Here we collect the maximum atomic spin moment, volume per atom and formation energy of 11 crystals that contain rubidium. Every value was calculated with PBE, using VASP.

| crystal | max. spin moment of an atom (μB) | volume per atom (Å³) | formation energy (eV/atom) |
|---|---|---|---|
| Rb2VAs (P2_12_12_1) | 2.6 | 43.4 | 0.12 |
| Rb6FeSb3 (P2_1/m) | 2.8 | 41.3 | -0.25 |
| Rb7VAs3P (Pmn2_1) | 0.0 | 36.5 | -0.35 |
| RbKMnAs2 (Cmcm) | 3.2 | 30.7 | -0.32 |
| Rb2NiP2 (Cmcm) | 0.0 | 27.5 | -0.46 |
| Cs2RbNi2Au5 (Amm2) | 0.3 | 27.1 | -0.06 |
| Rb3KNiHgO4 (Amm2) | 1.2 | 24.0 | -1.10 |
| RbIn2Ni4 (I4/mcm) | 0.0 | 18.7 | 0.07 |
| RbCaCo4P4 (P4/mmm) | 0.1 | 17.1 | -0.71 |
| RbMnF3 (cubic perovskite) | 4.6 | 15.9 | -2.58 |
| RbNiP3O9 (R3) | 1.7 | 15.8 | -2.03 |

The formation energy does not follow the maximum atomic spin moment in any obvious way across this set of crystals. The 4 crystals that contain phosphorus have a mean maximum atomic spin moment of 0.5 μB. The others average 2.1 μB.

As a rule, volumes from PBE are slightly larger than measured, so the densities it gives are slightly lower than measured.